Elastic constant C13, mean nearest-neighbour distance and elastic constant C44 calculated for crystals of two elements

The table below gives elastic constant C13, mean nearest-neighbour distance and elastic constant C44 for 11 crystals of two elements. All values were obtained from SevenNet-0+D3(BJ) calculations carried out in SevenNet.

```
crystal  structure  C13 (GPa)  mean nearest-neighbour distance (Å)  C44 (GPa)
Sb2Te3        R-3m      36.34                               3.0333      14.14
Bi2Se3         R3m      31.93                               2.9015      14.34
CdBr2         R-3m       9.67                               2.8025       4.79
MgTe      wurtzite      27.47                               2.7777       8.00
Sb2S3         R-3m      34.21                               2.6979      17.31
InSe      P6_3/mmc      16.38                               2.6641       3.11
CdSe      wurtzite      38.77                               2.6536      10.08
InS       P6_3/mmc      15.28                               2.5309       8.28
InS            R3m      14.78                               2.5307       8.70
ZnSe        P6_3mc      42.75                               2.4527      19.44
ZnCl2     P4_2/nmc      11.41                               2.2922       8.51
```

The highest elastic constant C44 in the table belongs to ZnSe (19.44 GPa), and the lowest to InSe (3.11 GPa). In general, the elastic constant C44 is higher where the elastic constant C13 is higher, with some exceptions. An example that departs from the trend is MgTe. Its elastic constant C13 of 27.47 GPa lies above the 14.78 GPa of InS (R3m), yet its elastic constant C44 is lower: 8.00 GPa against 8.70 GPa. The 3 crystals that contain indium have a mean elastic constant C44 of 6.70 GPa, the others one of 12.08 GPa.